# Table of crystals of space group Pmm2 that contain ruthenium with formation energy, density of states near the Fermi level and lattice parameter a

The following table holds calculated formation energy, density of states near the Fermi level and lattice parameter a for 6 crystals of space group Pmm2 that contain ruthenium. CP2K was used with PBE for all of them.

```
crystal	formation energy (eV/atom)	DOS within 0.2 eV of the Fermi level (states/eV per atom)	a (Å)
ZrRuPb2O6	-1.640	0.28	4.097
Al3Ni3Ru2	-0.381	0.92	3.878
Nb3Al3Ru2	-0.327	0.58	3.325
Ta3Al3Ru2	-0.329	0.55	3.189
Ti3Al3Ru2	-0.479	0.80	3.183
Al5CuRu2	-0.427	0.30	3.147
```

The formation energy does not tell us much about the lattice parameter a here. The largest lattice parameter a in the table belongs to ZrRuPb2O6, at 4.097 Å. The smallest belongs to Al5CuRu2, at 3.147 Å.